For 13 films with (11-20) faces that contain oxygen, the mean nearest-neighbour distance and surface energy were calculated with SevenNet-0 using SevenNet, and the results are collected in the table.

| crystal | crystal structure | film | mean nearest-neighbour distance (Å) | surface energy (J/m²) |
|---|---|---|---|---|
| LaOF(11-20) | R-3m | 6.0 Å | 2.38 | 0.81 |
| La2LuYO6(11-20) | P3m1 | 5.6 Å | 2.20 | 1.09 |
| CdO(11-20) | wurtzite | 7.3 Å | 2.16 | 0.64 |
| Y2O3(11-20) | P-3m1 | 3.7 Å | 2.14 | 1.15 |
| Mg2ZnCdO4(11-20) | R-3m | 4.6 Å | 2.09 | 1.68 |
| CaHfO2F2(11-20) | R3m | 7.4 Å | 2.09 | 0.64 |
| NaNbO2(11-20) | P6_3/mmc | 4.5 Å | 2.06 | 1.44 |
| LiTaO2(11-20) | P6_3/mmc | 7.2 Å | 2.03 | 1.65 |
| ScGaHgO4(11-20) | R3m | 8.3 Å | 1.98 | 0.55 |
| InCuO2(11-20) | R-3m | 8.4 Å | 1.91 | 0.74 |
| ScAlCu2O4(11-20) | P-3m1 | 7.5 Å | 1.87 | 0.89 |
| AlGaO3(11-20) | R-3 | 9.9 Å | 1.87 | 1.43 |
| TiO2(11-20) | P6_222 | 6.7 Å | 1.82 | 0.54 |

Of the crystals in the table, LaOF(11-20) had the largest mean nearest-neighbour distance, at 2.38 Å, and TiO2(11-20) the smallest mean nearest-neighbour distance, at 1.82 Å. Within this set, knowing the surface energy of a crystal said little about its mean nearest-neighbour distance.